### Crystals that contain fluorine compared by refractive index and minimum direct gap

We use VASP to calculate, with PBE, the refractive index and minimum direct gap of 7 crystals that contain fluorine. The table collects the results. All structures here are relaxed beforehand with PBEsol.

```
crystal         structure  long-wavelength refractive index  minimum direct gap (eV)
SrCaF4             P4/nmm                              1.51                      7.1
CdF2               P3_121                              1.74                      2.3
BaSrF4             P4/nmm                              1.53                      6.9
KMgF3    cubic perovskite                              1.44                      7.6
SrZnNF             P4/nmm                              2.34                      1.4
BeF2               P3_121                              1.34                      8.6
PbClF              P4/nmm                              2.14                      3.5
```

The refractive index and the minimum direct gap mostly move in opposite directions in this table. The tendency fails for PbClF against CdF2: the refractive index of PbClF is higher (2.14 versus 1.74), and still its minimum direct gap is larger (3.5 eV versus 2.3 eV). BeF2 has the largest minimum direct gap in the table, 8.6 eV, and SrZnNF has the smallest minimum direct gap, 1.4 eV.